Product of resistivity and mean free path, elastic constant C44, transverse speed of sound and shear modulus calculated for elemental crystals

We calculated the product of resistivity and mean free path, elastic constant C44, transverse speed of sound and shear modulus of 11 elemental crystals with r2SCAN, using the unnamed plane-wave code, and collect the results in the table below.

```
crystal  structure  resistivity × mean free path (×10⁻¹⁶ Ω m²)  C44 (GPa)  transverse speed of sound (km/s)  shear modulus (GPa)
Hf          P6/mmm                                       17.46         59                             2.275                   70
Ca             fcc                                       12.75         17                             2.409                    9
Ag        P6_3/mmc                                        8.62         25                             1.700                   30
Au        P6_3/mmc                                        8.58         15                             1.048                   20
Cu             fcc                                        6.58         92                             2.498                   58
Zr             fcc                                        6.17         51                             2.288                   34
Re             hcp                                        6.08        164                             2.935                  181
Tc             hcp                                        4.88        138                             3.552                  144
Re             fcc                                        4.70        244                             3.109                  203
Ir             fcc                                        3.74        279                             3.264                  242
Rh             fcc                                        3.23        199                             3.629                  166
```

In general, the transverse speed of sound decreases as the product of resistivity and mean free path increases, so that a larger product of resistivity and mean free path mostly goes with a lower transverse speed of sound. For Hf and Au the trend is reversed: Hf has the larger product of resistivity and mean free path of the two (17.46 ×10⁻¹⁶ Ω m² against 8.58 ×10⁻¹⁶ Ω m²), while its transverse speed of sound is higher (2.275 km/s against 1.048 km/s).